Calculations with WC in SIESTA 5.4.2 were carried out for 11 crystals of space group P4/mmm. The table gives the resulting densities of states near the Fermi level. The geometries were not relaxed in these calculations but taken from an earlier relaxation with r2SCAN. The mean atomic mass is derived from the formula alone and does not come from the calculations.

| crystal | DOS within 0.2 eV of the Fermi level (states/eV per atom) | mean atomic mass (u) |
|---|---|---|
| SrNb2PbO6 | 0.310 | 58 |
| In4NiPd | 0.448 | 104 |
| Ti3Cu2Mo | 1.177 | 61 |
| In4CoPd | 0.637 | 104 |
| TiPdSi2 | 0.472 | 53 |
| ZnAl2GeO6 | 0.179 | 29 |
| Ti3Rh2Mo | 0.693 | 74 |
| Ba2NbSnO6 | 0.416 | 58 |
| ZnGa2GeO6 | 0.371 | 37 |
| ZnIn2GeO6 | 0.183 | 46 |
| KYNb2O6 | 0.304 | 41 |

- Of the crystals in the table, Ti3Cu2Mo has the highest density of states near the Fermi level (1.177 states/eV per atom) and ZnAl2GeO6 the lowest (0.179 states/eV per atom).
- There is a general tendency for the mean atomic mass to be higher in crystals whose density of states near the Fermi level is higher.
- Comparing Ti3Cu2Mo with In4NiPd gives a counterexample. The density of states near the Fermi level is higher for Ti3Cu2Mo (1.177 states/eV per atom against 0.448 states/eV per atom), while the mean atomic mass is lower (61 u against 104 u).
- Averaged over the 3 crystals that contain titanium, the density of states near the Fermi level is 0.781 states/eV per atom. For the others the average is 0.356 states/eV per atom.
- The density of states near the Fermi level is not monotonic in the series ZnAl2GeO6 0.179 states/eV per atom, ZnGa2GeO6 0.371 states/eV per atom, ZnIn2GeO6 0.183 states/eV per atom, in which one element descends through its group.

Calculations of this kind do not establish whether all of these crystals can be made, and some of them exist only on paper.